### Computed density of states near the Fermi level and work function for films with (001) faces

We report here the density of states near the Fermi level and work function of 7 films with (001) faces, as calculated at the PW91 level in GPAW. The crystal structures used in these calculations had previously been relaxed with LDA.

```
crystal	crystal structure	film	DOS within 0.2 eV of the Fermi level (states/eV per atom)	work function (eV)
Ti2Al3Ga(001)	–	12 Å, Ga at the surface	0.47	4.19
SeS(001)	P4/mmm	8.2 Å	0.55	5.20
Ti2Al3Si(001)	–	12 Å, Si at the surface	0.52	3.93
Ti2Al3Ge(001)	–	12 Å, Ge at the surface	0.52	3.85
TiAl2(001)	–	12 Å, Al at the surface	0.46	4.29
MnSi(001)	P2_13	4.4 Å	0.62	4.39
MgCuO2(001)	I4_1/amd	9.1 Å	0.37	4.47
```

Of the crystals considered, SeS(001) has the largest work function, at 5.20 eV, whereas Ti2Al3Ge(001), at 3.85 eV, has the smallest. For the crystals in the table, the density of states near the Fermi level and the work function appear to be unrelated. The mean work function is 4.07 eV for the 4 crystals that contain titanium and 4.69 eV for those that do not.